### Worked example on crystals that contain oxygen: effective electron mass and minimum direct gap

The values in the table were not taken from experiment but calculated with GLLB-SC in GPAW: they gave the effective electron mass and minimum direct gap of 10 crystals that contain oxygen. Before these calculations, the crystal structures had been relaxed with rev-vdW-DF2. We obtained the mean atomic mass from the formula of each crystal, not from the calculations.

| crystal | electron mass (mₑ) | mean atomic mass (u) | minimum direct gap (eV) |
|---|---|---|---|
| Pb2SO (P-4m2) | 0.206 | 116 | 1.3 |
| SnO (Cmc2_1) | 0.325 | 67 | 2.9 |
| ZnSnO2 (P4mm) | 0.341 | 54 | 3.1 |
| Sn3PbO4 (Cm) | 0.343 | 78 | 2.7 |
| BiIO (P4/nmm) | 0.369 | 117 | 3.3 |
| GeO (Cmc2_1) | 0.416 | 44 | 3.6 |
| MgPb3O4 (I4mm) | 0.511 | 89 | 4.2 |
| ZnSnO2 (Aem2) | 0.557 | 54 | 3.2 |
| GeSiO3 (R-3) | 1.034 | 30 | 5.6 |
| Sn2S3O12 (R-3) | 2.215 | 31 | 4.4 |

Of all entries, GeSiO3 had the largest minimum direct gap (5.6 eV) and Pb2SO the smallest minimum direct gap (1.3 eV). On the whole, the effective electron mass was larger where the minimum direct gap was larger.

One exception was GeO. Its minimum direct gap of 3.6 eV was larger than the 3.2 eV of ZnSnO2 (Aem2), but its effective electron mass of 0.416 mₑ was smaller than the 0.557 mₑ of ZnSnO2 (Aem2). For the 3 entries that contain lead, the mean minimum direct gap came to 2.7 eV, whereas the other entries gave 3.7 eV.